Manganese vacancies: maximum shift of a host atom and maximum atomic spin moment

Calculations with PBEsol, performed in Quantum ESPRESSO, provide the maximum shift of a host atom and maximum atomic spin moment of the 14 manganese vacancies tabulated below.

```
crystal   crystal structure                                                defect  max. shift of a host atom (Å)  max. spin moment of an atom (μB)
Mn3Te2Se              P-3m1  Mn vacancy (next to 3 Se and 3 Te), cell of 23 atoms                            0.1                              3.96
MnZn              CsCl type                          Mn vacancy, cell of 31 atoms                            0.1                              2.92
MnO2                 rutile                          Mn vacancy, cell of 23 atoms                            0.2                              1.90
Mn3Ge              P6_3/mmc                          Mn vacancy, cell of 23 atoms                            0.1                              1.82
BaMnO3             P6_3/mmc                          Mn vacancy, cell of 39 atoms                            0.3                              2.11
MnCdS2                  R3m                          Mn vacancy, cell of 27 atoms                            0.3                              3.85
SrMn2P2               P-3m1                          Mn vacancy, cell of 29 atoms                            0.1                              2.07
MnGa                 P4/mmm                          Mn vacancy, cell of 31 atoms                            0.0                              2.55
Mn2O3                  Ia-3            Mn vacancy (site 1 of 2), cell of 39 atoms                            0.4                              3.11
MnNiSb         half-Heusler                          Mn vacancy, cell of 23 atoms                            0.1                              3.39
Y2Mn2O7               Fd-3m                          Mn vacancy, cell of 43 atoms                            0.2                              2.27
MnCO3                  R-3c                          Mn vacancy, cell of 39 atoms                            0.3                              4.11
MnSnO4                 P2/m                          Mn vacancy, cell of 23 atoms                            0.4                              2.08
MgMn4O8                R-3m            Mn vacancy (site 2 of 2), cell of 25 atoms                            0.1                              2.21
```

The maximum atomic spin moment and the maximum shift of a host atom do not appear to be related in any systematic way for these crystals. Of all crystals listed, the Mn vacancy in MnCO3 shows the largest maximum atomic spin moment (4.11 μB). At the other end of the range stands the Mn vacancy in Mn3Ge, with 1.82 μB. The crystals the Mn vacancy in BaMnO3 and the Mn vacancy in SrMn2P2 have nearly the same maximum atomic spin moment (2.11 μB and 2.07 μB) but clearly different values of maximum shift of a host atom (0.3 Å and 0.1 Å).